Values of minimum direct gap, electron affinity and ionisation energy for films that contain nitrogen

For each of 6 films that contain nitrogen, the table gives the minimum direct gap, electron affinity and ionisation energy as calculated with HSE06@PBE in GPAW 26.7.0. Structures: relaxed with PBEsol prior to these calculations.

```
crystal        crystal structure    film  minimum direct gap (eV)  electron affinity (eV)  ionisation energy (eV)
KCSN(010)                   Pbcm   6.6 Å                     5.51                     1.4                    6.88
CaMgC2N4(010)               C2/m   8.6 Å                     4.19                     1.3                    5.43
Ca3BN3(110)               P4/mmm   7.5 Å                     1.82                     1.8                    3.59
GaInN2(11-20)               P3m1   6.7 Å                     1.81                     4.4                    6.17
Sr3GaN3(0001)             P6_3/m  13.4 Å                     1.70                     2.6                    4.17
Ca2BrN(11-20)               R-3m   5.5 Å                     1.57                     2.1                    3.54
```

KCSN(010) has the highest ionisation energy in the table, 6.88 eV. The lowest is that of Ca2BrN(11-20), 3.54 eV. A larger minimum direct gap mostly goes with a higher ionisation energy in these crystals. A deviation: CaMgC2N4(010) has minimum direct gap 4.19 eV and ionisation energy 5.43 eV, while GaInN2(11-20) has minimum direct gap 1.81 eV and ionisation energy 6.17 eV. Although the minimum direct gap of CaMgC2N4(010) is larger, its ionisation energy is lower. Although Ca3BN3(110) and GaInN2(11-20) nearly agree in minimum direct gap, at 1.82 eV and 1.81 eV, their values of ionisation energy are distinct: 3.59 eV and 6.17 eV.